We calculated the gap between filled and empty levels, maximum shift of a host atom and maximum atomic spin moment of 7 point defects in crystals that contain magnesium with r2SCAN+rVV10, using the unnamed code, and the results are collected in the table.

```
crystal     crystal structure                                      defect  gap between filled and empty levels (eV)  max. shift of a host atom (Å)  max. spin moment of an atom (μB)
KMgF3        cubic perovskite                 F vacancy, cell of 39 atoms                                       1.5                           0.04                              0.02
Mg2SiO4                spinel                Mg vacancy, cell of 55 atoms                                       0.0                           0.14                              0.20
Mg6NiO8                 Fm-3m                Mg vacancy, cell of 29 atoms                                       0.0                           0.09                              0.29
Mg3BN3                 P4/mmm  Mg vacancy (4-fold site), cell of 55 atoms                                       0.0                           0.13                              0.31
MgZn3Cd2O6                 Cm  Cd vacancy (site 2 of 2), cell of 35 atoms                                       0.0                           0.23                              0.33
Mg14Ge5O24               Pbam  Mg vacancy (site 6 of 6), cell of 85 atoms                                       0.2                           0.25                              0.57
MgH2O2                  P-3m1                 H vacancy, cell of 44 atoms                                       1.4                           0.34                              0.78
```

The maximum shift of a host atom spans from 0.04 Å for the F vacancy in KMgF3 up to 0.34 Å for the H vacancy in MgH2O2. The maximum atomic spin moment and the maximum shift of a host atom tend to move together. A larger maximum atomic spin moment usually comes with a larger maximum shift of a host atom, but not in every case. The Mg vacancy in Mg6NiO8 does not fit this tendency: its maximum atomic spin moment is larger than that of the Mg vacancy in Mg2SiO4 (0.29 μB against 0.20 μB), yet its maximum shift of a host atom is smaller (0.09 Å against 0.14 Å).